Density and volume per atom across crystals of three elements

I ran MACE-MPA-0 calculations in MACE 0.3.16 for 9 crystals of three elements. The table gives their density and volume per atom. The mean atomic mass column comes straight from the formula, not from any calculation.

```
crystal    structure  density (g/cm³)  mean atomic mass (u)  volume per atom (Å³)
Si5Ge3Sn2         Cm            4.161                 59.57                23.775
NaAuCl2         P3m1            4.186                 72.72                28.846
KLaTe2          R-3m            4.487                108.30                40.079
NaCoO2         P-3m1            4.753                 28.48                 9.951
ZrVH4           R-3m            5.102                 24.37                 7.931
Ti3TaSi8        Pmm2            5.280                 45.77                14.394
SnPbO3           R32            8.041                 74.78                15.443
Mn2Co3Pd3      P-4m2            9.331                 75.74                13.480
TiTaN2          Pmm2           10.315                 64.21                10.336
```

The volume per atom of KLaTe2 is the largest here, 40.079 Å³. The volume per atom of ZrVH4 is the smallest, 7.931 Å³. Crystals with a larger volume per atom mostly have a higher mean atomic mass as well. It is a tendency, not a strict rule. Si5Ge3Sn2 and Mn2Co3Pd3 go against this. Si5Ge3Sn2 has the larger volume per atom, 23.775 Å³ against 13.480 Å³. Yet its mean atomic mass is lower, 59.57 u against 75.74 u.